In the following table, 18 crystals that contain iodine are compared by their band gaps. These values come from calculations with LDA (VWN) in FLEUR MaX-R8.1. Before these calculations, the crystal structures were relaxed with PBE+D3(BJ), which is another method. The mean atomic mass in the table is not a result of the calculations. It follows directly from the formula of each crystal.

| crystal | structure | mean atomic mass (u) | band gap (eV) |
|---|---|---|---|
| La2PI2 | P-3m1 | 113 | 0.00 |
| NdIO | P4/nmm | 96 | 0.00 |
| CoI2 | P4/mmm | 104 | 0.00 |
| Ti2IBrN2 | Pmm2 | 55 | 0.00 |
| La2TeI2 | R-3m | 132 | 0.00 |
| Be2BiI | P3m1 | 88 | 0.00 |
| AlAuPI | R3m | 95 | 0.00 |
| TaSbP2I2 | P-6m2 | 103 | 0.00 |
| TiPI | P3m1 | 69 | 0.59 |
| HfIN | R-3m | 106 | 0.79 |
| Mg2PI | R3m | 52 | 0.96 |
| ZrIN | Pmmn | 77 | 1.13 |
| AuI | P4_2/ncm | 162 | 1.19 |
| CdHgI4 | P-4m2 | 137 | 1.24 |
| MgZnI4 | P2/m | 100 | 1.81 |
| NaI | I4_1/amd | 75 | 2.37 |
| CaI2 | P6_3mc | 98 | 3.25 |
| NaI | rock salt | 75 | 3.47 |

Comparing the mean atomic mass with the band gap does not show a clear pattern in this table. It is common for LDA (VWN) to give band gaps that are smaller than those found in measurements.